This table collects calculated gap between filled and empty levels and change in volume per atom for 9 point defects in crystals that contain oxygen, obtained with r2SCAN in the unnamed plane-wave code.

| crystal | crystal structure | defect | gap between filled and empty levels (eV) | change in volume (%) |
|---|---|---|---|---|
| Li2AlGaO4 | C222_1 | Ag-doped, cell of 32 atoms | 2.99 | 3.72 |
| Ca3SiO | Imma | 25% S | 0.81 | 9.01 |
| LiO | P6_3/mmc | Co-doped, cell of 72 atoms | 0.79 | 0.25 |
| BaO | NiAs type | As-doped, cell of 48 atoms | 0.75 | 3.53 |
| In2O3 | R-3c | Au-doped, cell of 30 atoms | 0.57 | 0.36 |
| Mg2ZnCdO4 | Pmm2 | Bi-doped, cell of 32 atoms | 0.00 | 5.71 |
| ZnO | wurtzite | Mo-doped, cell of 36 atoms | 0.00 | 2.84 |
| LiNbO3 | R3c | Zn-doped, cell of 40 atoms | 0.00 | 0.74 |
| TaNbO5 | P2/m | Hf-doped, cell of 28 atoms | 0.00 | 1.35 |

The data give no sign of a clear connection between gap between filled and empty levels and change in volume per atom. The change in volume per atom ranges from 0.25 % for Co-doped LiO to 9.01 % for Ca3SiO with 25% S.